**Computed mean nearest-neighbour distance, density and formation energy for crystals of four elements**

The following 14 crystals of four elements are shown with mean nearest-neighbour distance, density and formation energy. The calculations used WC and were run in SIESTA 5.4.2. The mean atomic mass was not calculated with the other values. It is taken from the formula.

| crystal | mean atomic mass (u) | mean nearest-neighbour distance (Å) | density (g/cm³) | formation energy (eV/atom) |
|---|---|---|---|---|
| Al2Ni2Cu3Ag3 (Pm) | 68.56 | 2.549 | 8.32 | 0.10 |
| LiTlSnSb2 (P-4m2) | 114.71 | 2.971 | 5.58 | -0.03 |
| Ni3AgSn2Sb (Cm) | 91.88 | 2.539 | 8.90 | -0.08 |
| Zn3HgTe2S2 (P3m1) | 89.51 | 2.452 | 6.01 | -0.40 |
| Cd3HgSeS3 (P3m1) | 89.12 | 2.549 | 5.70 | -0.54 |
| ZrHfTi2Si4 (Pmmm) | 59.72 | 2.633 | 6.24 | -0.56 |
| Pd2Pt2Si3Ge (Pm) | 94.99 | 2.445 | 10.33 | -0.57 |
| Al2Ga3InN6 (Cm) | 38.50 | 1.933 | 5.39 | -0.93 |
| Zr2Nb2RuN5 (R3m) | 53.94 | 2.193 | 8.21 | -1.39 |
| HfTi5C3N3 (Cm) | 41.32 | 2.114 | 6.80 | -1.61 |
| KMg4AsO3 (P-6m2) | 28.80 | 2.142 | 2.67 | -1.73 |
| HfTi3S2O6 (C2/m) | 40.18 | 2.024 | 5.28 | -2.73 |
| Sr3ZrNb2O9 (P-3m1) | 45.59 | 2.186 | 5.65 | -3.20 |
| KLaTi2O6 (Fm-3m) | 36.97 | 2.104 | 5.23 | -3.31 |

Al2Ni2Cu3Ag3 has the highest formation energy in the table, 0.10 eV/atom. KLaTi2O6 has the lowest formation energy, -3.31 eV/atom. Crystals with a larger mean nearest-neighbour distance mostly have a higher formation energy too. This does not hold for Sr3ZrNb2O9 and Al2Ga3InN6. Sr3ZrNb2O9 has the larger mean nearest-neighbour distance of the two, 2.186 Å against 1.933 Å. Its formation energy of -3.20 eV/atom is lower than the -0.93 eV/atom of Al2Ga3InN6. KMg4AsO3 and KLaTi2O6 nearly match in mean nearest-neighbour distance, at 2.142 Å and 2.104 Å. They differ clearly in formation energy, at -1.73 eV/atom and -3.31 eV/atom.